# Point defects in crystals that contain nitrogen: calculated density of states near the Fermi level, outward shift of the neighbours and maximum shift of a host atom

I ran PBEsol calculations in VASP 6.6.1 for 10 point defects in crystals that contain nitrogen, and the table gives the resulting density of states near the Fermi level, outward shift of the neighbours and maximum shift of a host atom.

| crystal | crystal structure | defect | DOS within 0.4 eV of the Fermi level (states/eV per atom) | mean outward shift of neighbours (Å) | max. shift of a host atom (Å) |
|---|---|---|---|---|---|
| HfTiCN | P4/mmm | C vacancy, cell of 31 atoms | 0.285 | 0.1 | 0.1 |
| Zr4CN3 | P4/mmm | N vacancy (site 2 of 2), +2.4% biaxial strain in the (001) plane, cell of 31 atoms | 0.310 | 0.1 | 0.1 |
| Hf3CN2 | P2_1/m | C vacancy, cell of 23 atoms | 0.269 | 0.1 | 0.1 |
| Ti2CN | P4/mmm | Ti vacancy (next to 4 C and 2 N), cell of 31 atoms | 0.285 | 0.0 | 0.1 |
| Hf2Ti2CN3 | R-3m | N vacancy (next to 3 Hf and 3 Ti), cell of 31 atoms | 0.302 | 0.0 | 0.1 |
| Zr2Ti3N5 | C2/m | Zr vacancy, cell of 29 atoms | 0.320 | 0.0 | 0.1 |
| ZrHfN2 | P4/mmm | N vacancy (next to 4 Hf and 2 Zr), −0.8% biaxial strain in the (001) plane, cell of 31 atoms | 0.330 | 0.0 | 0.0 |
| Zr2Hf2C3N | R-3m | N-on-C antisite (next to 3 Hf and 3 Zr), cell of 32 atoms | 0.188 | 0.0 | 0.0 |
| AlGaAsN | P3m1 | Al-on-Ga antisite, cell of 36 atoms | 0.111 | 0.0 | 0.0 |
| WMoN2 | Imm2 | W-on-Mo antisite (site 2 of 2), cell of 24 atoms | 0.520 | 0.0 | 0.0 |

In terms of density of states near the Fermi level, the W-on-Mo antisite in WMoN2 was at the top with 0.520 states/eV per atom and the Al-on-Ga antisite in AlGaAsN at the bottom with 0.111 states/eV per atom. Plotting the outward shift of the neighbours against the density of states near the Fermi level for these crystals gave no clear pattern.